The density and band gap of 15 crystals that contain nitrogen were calculated with PBE in VASP 6.6.1 and are listed below.

| crystal | structure | density (g/cm³) | band gap (eV) |
|---|---|---|---|
| NbCr2WN2 | P4mm | 10.3 | 0.00 |
| HfW3N4 | Cmmm | 15.4 | 0.00 |
| WMo3N4 | P6_3mc | 10.8 | 0.00 |
| ZrNb2CN2 | P-3m1 | 7.7 | 0.00 |
| GaInSbN | R3m | 5.9 | 0.00 |
| RbScFeN2 | P-4m2 | 3.7 | 0.00 |
| TaV4CN4 | P3m1 | 8.1 | 0.00 |
| ScIn7N8 | C2/m | 7.8 | 0.15 |
| Li2AlAgN2 | Pmn2_1 | 4.6 | 0.37 |
| Sr2TaInN4 | C2/m | 7.6 | 0.50 |
| Ga3AlN4 | Pm-3m | 6.4 | 0.69 |
| ScAl2In2N5 | C2/m | 6.0 | 1.77 |
| Al3B5N8 | C2 | 2.9 | 2.94 |
| Al2GaN3 | I-4m2 | 4.2 | 3.03 |
| AlB5N6 | P31m | 3.4 | 5.16 |

The density tends to be lower where the band gap is larger. This does not hold for Sr2TaInN4 and RbScFeN2. The band gap of Sr2TaInN4, 0.50 eV, exceeds the 0.00 eV of RbScFeN2, but the density of Sr2TaInN4 is higher: 7.6 g/cm³ against 3.7 g/cm³. Mean band gap: 2.33 eV for the 6 crystals that contain aluminium, 0.07 eV for the rest.